# Computed minimum direct gaps for a set of crystals of space group P-42m

Listed below are the minimum direct gaps of 8 crystals of space group P-42m, as obtained from calculations at the PBE level with GPAW. Prior to these calculations, all structures were relaxed with PBEsol. The column for mean atomic mass is derived from the chemical formulae rather than from the calculations.

```
crystal     mean atomic mass (u)  minimum direct gap (eV)
ZrHf2TiSe8                 93.99                      0.3
Li2AuAsO4                  43.72                      0.5
Li2AuAsS4                  51.75                      0.6
ZrHf2TiS8                  62.71                      0.7
ScAl2GaN4                  28.08                      3.4
ZrHf2TiO8                  52.01                      3.5
Zr3HfO8                    48.35                      4.3
ZrHf3O8                    62.89                      4.4
```

The minimum direct gap ranges from 0.3 eV for ZrHf2TiSe8 to 4.4 eV for ZrHf3O8. For the crystals listed, mean atomic mass and minimum direct gap appear to be unrelated, at least in any clear way.

Crystals that contain oxygen, 4 in number, show a mean minimum direct gap of 3.2 eV, while the others show 1.2 eV. Along the series ZrHf2TiO8 3.5 eV, ZrHf2TiS8 0.7 eV, ZrHf2TiSe8 0.3 eV, in which one element moves down a group of the periodic table, the minimum direct gap falls at each step.